## The mean nearest-neighbour distance and band gap of sheets that contain bismuth

For 19 sheets that contain bismuth we list here the mean nearest-neighbour distance and band gap, which were obtained from calculations with PBEsol, carried out in the unnamed plane-wave code.

```
crystal        mean nearest-neighbour distance (Å)  band gap (eV)
InBiS3                                        2.66           1.42
GaBiS3                                        2.45           1.32
Sc2Bi2Te5Se                                   2.91           1.07
Bi2Sb2Te2SeS3                                 2.77           1.03
Bi4Sb4Te4Se7S                                 2.85           0.88
GaBi2SbS6                                     2.57           0.87
ScBiTeSe2                                     2.82           0.73
BiSb3Te5Se                                    2.95           0.73
Bi2Sb4Te9                                     3.01           0.71
SnBi2Te4                                      3.08           0.71
BiSbS3                                        2.65           0.69
Bi5SbTe3Se6                                   2.89           0.59
In2Bi2Te5Se                                   2.92           0.55
VBiBr2N2                                      2.19           0.51
Bi2Sb4Te5Se4                                  2.89           0.50
InBiTe3                                       2.99           0.49
InBiSb2Te6                                    2.98           0.36
VBiP2Br2                                      2.47           0.00
VBiAs2Br2                                     2.53           0.00
```

In this table the band gap does not follow the mean nearest-neighbour distance in any evident manner. Sc2Bi2Te5Se and Bi2Sb4Te5Se4 have nearly the same mean nearest-neighbour distance, 2.91 Å and 2.89 Å, but their band gaps differ clearly, at 1.07 eV and 0.50 eV.